**Computed change in volume per atom and density of states near the Fermi level of point defects in crystals that contain titanium**

The values of change in volume per atom and density of states near the Fermi level in the table come from r2SCAN calculations in VASP 6.6.1 on 14 point defects in crystals that contain titanium.

| crystal | crystal structure | defect | change in volume (%) | DOS within 0.4 eV of the Fermi level (states/eV per atom) |
|---|---|---|---|---|
| Ti3Au | Pm-3n | 12.5% Ag | 0.19 | 1.02 |
| Ti3Co3SiGe2 | P-6 | Pb-doped, cell of 27 atoms | 3.29 | 0.66 |
| Ti2C | Fd-3m | 12.5% B | 1.04 | 0.53 |
| Ti3N2 | R-3c | 12.5% C | 0.86 | 0.53 |
| Ti8C5 | R-3m | B-doped, cell of 26 atoms | 1.41 | 0.51 |
| TiSi | Pnma | 25% Sb | 9.52 | 0.50 |
| TiCrP | P-62m | Mn-doped, cell of 27 atoms | -0.41 | 0.50 |
| Zr2HfTiN2 | Amm2 | O-doped, cell of 24 atoms | -0.03 | 0.47 |
| Zr4TiCN4 | Immm | 25% O | 0.33 | 0.40 |
| HfTi3N4 | Cmmm | 25% O | 1.30 | 0.36 |
| Ti5NbC3N3 | Cm | 16.7% Se | 6.46 | 0.32 |
| Hf2TiNb3N6 | P3m1 | Se-doped, cell of 48 atoms | 3.00 | 0.31 |
| Zr2Hf2TiN5 | R3m | Pb-doped, cell of 40 atoms | 2.51 | 0.30 |
| TiAl6W | C2/m | Hf-doped, cell of 48 atoms | 0.75 | 0.25 |

Across the table, the change in volume per atom gives no clear guide to the density of states near the Fermi level. The change in volume per atom ranges from -0.41 % for Mn-doped TiCrP to 9.52 % for TiSi with 25% Sb.